### Tabulated band gaps for crystals of space group C2/m that contain silicon

Collected below are the band gaps of 12 crystals of space group C2/m that contain silicon, obtained from LAK calculations carried out with VASP. Relaxation of the crystal structures had been carried out with PBE before the present calculations. The mean atomic mass is not a calculated result. It follows directly from the chemical formula.

```
crystal   mean atomic mass (u)  band gap (eV)
ZnSiO3                      28           3.46
Ti3SiO8                     25           2.01
MgSiO3                      20           5.45
TiSi3O8                     22           2.40
TaW2Si6                     80           0.00
NbReSi4                     65           0.00
TaReSi4                     80           0.00
Si3SnO8                     28           4.13
In2Si2O7                    36           3.48
W2MoSi6                     70           0.00
Si4Ge3                      47           0.00
Lu2Si2O7                    47           5.35
```

The table shows a general tendency for the band gap to decrease with increasing mean atomic mass, even if individual crystals depart from it. A comparison of Lu2Si2O7 with Ti3SiO8 runs the other way. With 47 u against 25 u, the mean atomic mass of Lu2Si2O7 is higher, while its band gap, 5.35 eV against 2.01 eV, is larger. Splitting the table, one finds a mean band gap of 3.75 eV among the 7 crystals that contain oxygen and of 0.00 eV among the others.